Listed below are 6 crystals of space group Pmn2_1 with their minimum optical phonon frequency, maximum zone-centre phonon frequency without LO shift, isotopically pure lattice thermal conductivity at 300 K and band gap. These are calculated values, obtained with PBEsol in the unnamed code.

<table>
<tr><th>crystal</th><th>min. optical phonon at Γ (cm⁻¹)</th><th>max. phonon at Γ, no LO shift (cm⁻¹)</th><th>lattice thermal conductivity at 300 K, single isotopes (W/(m K))</th><th>band gap (eV)</th></tr>
<tr><td>GaAlP2</td><td>80.87</td><td>435</td><td>42</td><td>1.43</td></tr>
<tr><td>CdZnS2</td><td>44.03</td><td>322</td><td>10</td><td>1.42</td></tr>
<tr><td>ZnCdSe2</td><td>33.74</td><td>213</td><td>5</td><td>0.75</td></tr>
<tr><td>InAlSb2</td><td>27.62</td><td>304</td><td>9</td><td>0.45</td></tr>
<tr><td>GaAlSb2</td><td>39.64</td><td>312</td><td>27</td><td>0.43</td></tr>
<tr><td>ZnHgSe2</td><td>22.16</td><td>214</td><td>2</td><td>0.00</td></tr>
</table>

The largest band gap belongs to GaAlP2 (1.43 eV), and the smallest band gap to ZnHgSe2 (0.00 eV). There is a general tendency for the band gap to be larger where the minimum optical phonon frequency is higher. This does not hold for GaAlSb2 and ZnCdSe2. The minimum optical phonon frequency of GaAlSb2 is higher, at 39.64 cm⁻¹ against 33.74 cm⁻¹, but its band gap is smaller, at 0.43 eV against 0.75 eV.